Crystals that contain magnesium: minimum optical phonon frequency and density

Here we have 12 crystals that contain magnesium. For each one, the minimum optical phonon frequency and density were calculated with BLYP in SIESTA.

| crystal | structure | min. optical phonon at Γ (cm⁻¹) | density (g/cm³) |
|---|---|---|---|
| LiMgP | P4/nmm | -110.8 | 1.74 |
| Ca3MgO | Pm-3m | 143.9 | 2.13 |
| Mg2FeH6 | Fm-3m | -189.6 | 2.71 |
| MgSiN2 | R3m | 209.9 | 2.90 |
| Mg3ZnN | Pm-3m | 148.0 | 3.13 |
| Sr3MgO | Pm-3m | 86.6 | 3.28 |
| MgTi3 | Cu3Au type | 123.1 | 3.79 |
| Ba3MgO | Pm-3m | 54.6 | 4.10 |
| MgZn | Pmma | 101.0 | 4.15 |
| MgZrN2 | P3m1 | 129.8 | 4.45 |
| Ba3MgNb2O9 | P-3m1 | 91.5 | 5.81 |
| MgNb2Pb3O9 | P-3m1 | -96.7 | 7.73 |

Put the minimum optical phonon frequency next to the density. No clear pattern shows up in this set. Now follow one group down the periodic table: Ca3MgO 2.13 g/cm³, Sr3MgO 3.28 g/cm³, Ba3MgO 4.10 g/cm³. Only one element changes. The density rises at each step. In the table, MgNb2Pb3O9 has the highest density. That value is 7.73 g/cm³. At the other end sits LiMgP, with 1.74 g/cm³. If you see a negative phonon frequency below, read it as imaginary. Imaginary frequencies mean the structure is not stable. It would not stay in this form.